# Computed elastic constant C11 and shear modulus for a set of crystals of space group P-4m2

We compute the elastic constant C11 and shear modulus of 11 crystals of space group P-4m2 with PET-MAD-S 1.6, using UPET 0.3.1, and collect the results in the table below.

```
crystal   C11 (GPa)  shear modulus (GPa)
AlBN2           581                  190
GaAlN2          400                  121
ScAlN2          297                   68
MoSiC2          273                   56
Al3BSb4         107                   35
BeHgS2          123                   33
GaCuSe2         109                   29
Al3InSb4         87                   24
MgCdSe2          75                   17
MgHgS2           86                   17
Hg6Te5S          63                   13
```

The shear modulus and the elastic constant C11 follow a common trend: where the shear modulus is higher, the elastic constant C11 is usually higher too. Al3BSb4 and BeHgS2 illustrate a departure: the shear modulus is 35 GPa for Al3BSb4 and 33 GPa for BeHgS2, but the elastic constant C11 of Al3BSb4 (107 GPa) is lower than that of BeHgS2 (123 GPa).

AlBN2 has the highest shear modulus in the table (190 GPa), and Hg6Te5S has the lowest shear modulus (13 GPa). For the 3 entries that contain nitrogen, the average shear modulus comes to 126 GPa, while the remaining entries average 28 GPa.